Using UPET at the PET-OMat-S+D3(BJ) level, I obtained the mean nearest-neighbour distance, layer spacing and interlayer binding energy of 11 sheets that contain selenium, as listed below.

| crystal | form | mean nearest-neighbour distance (Å) | layer spacing (Å) | binding energy of the two layers (J/m²) |
|---|---|---|---|---|
| Bi2TeSe2 | parallel, Se over Se | 2.9427 | 10.79 | 0.1784 |
| BiSbTeSe2 | parallel, Se over Se | 2.9015 | 10.68 | 0.1817 |
| Bi2Se3 | turned 180°, Se over Bi | 2.9018 | 9.62 | 0.3336 |
| Bi2Se2S | turned 180°, Se over Bi | 2.8744 | 9.55 | 0.3175 |
| In2SeS | parallel, Se over S | 2.6001 | 8.91 | 0.1826 |
| InSe | parallel, Se over a hollow | 2.6645 | 8.30 | 0.3014 |
| GeSeS | turned 180°, S over Se | 2.4782 | 6.54 | 0.2132 |
| MoSe2 | turned 180°, Se over a hollow | 2.5269 | 6.35 | 0.5170 |
| WSeS | turned 180°, Se over W | 2.4537 | 6.30 | 0.5491 |
| HfSe2 | turned 180°, Se over Hf | 2.6698 | 6.18 | 0.3745 |
| PtSe2 | parallel, Se over a deeper Se | 2.5163 | 4.99 | 0.6461 |

- Among these crystals, the mean nearest-neighbour distance of Bi2TeSe2 is largest, at 2.9427 Å, while that of WSeS is smallest, at 2.4537 Å.
- Crystals with a larger mean nearest-neighbour distance mostly have a larger layer spacing as well.
- The tendency does not hold for HfSe2 and GeSeS: although the mean nearest-neighbour distance of HfSe2 (2.6698 Å) is larger than that of GeSeS (2.4782 Å), the layer spacing of HfSe2 (6.18 Å) is smaller than that of GeSeS (6.54 Å).